### The lattice parameter a and density of crystals with the cubic perovskite structure from calculation

Every value in the table below is a calculated one: VASP 6.6.1 was used with PBE to obtain the lattice parameter a and density of 9 crystals with the cubic perovskite structure.

| crystal | a (Å) | density (g/cm³) |
|---|---|---|
| BaCaSe3 | 5.90 | 3.35 |
| CaBiCl3 | 5.64 | 3.27 |
| TlHgBr3 | 5.61 | 6.07 |
| RbSbCl3 | 5.54 | 3.06 |
| PrYSe3 | 5.40 | 4.92 |
| CdSeS3 | 4.83 | 4.25 |
| VCuSi3 | 4.40 | 3.86 |
| NbAlF3 | 4.28 | 3.76 |
| CaScC3 | 4.26 | 2.59 |

The density ranges from 2.59 g/cm³ for CaScC3 up to 6.07 g/cm³ for TlHgBr3. There is no obvious tendency connecting density and lattice parameter a in this table, so one cannot be used to guess the other. It helps to split the table in two. Of the crystals, 3 contain calcium, and their mean density is 3.07 g/cm³, whereas the other crystals have a mean of 4.32 g/cm³.